### Calculation results for crystals of space group I-42m that contain nitrogen, lattice parameter a and band gap

Quantum ESPRESSO was used with PBE to calculate the lattice parameter a and band gap of 6 crystals of space group I-42m that contain nitrogen. The table gives the results.

| crystal | a (Å) | band gap (eV) |
|---|---|---|
| K2Li2HfTiN4 | 5.183 | 2.00 |
| ScAlIn2N4 | 4.876 | 1.57 |
| YAlIn2N4 | 5.027 | 1.10 |
| AlIn2BN4 | 4.467 | 0.80 |
| CsRbHf2Cu2N4 | 5.369 | 0.25 |
| AlIn2AsN4 | 4.904 | 0.00 |

Here the lattice parameter a does not follow the band gap in any clear pattern. The lattice parameter a is largest for CsRbHf2Cu2N4 and smallest for AlIn2BN4. The values are 5.369 Å and 4.467 Å.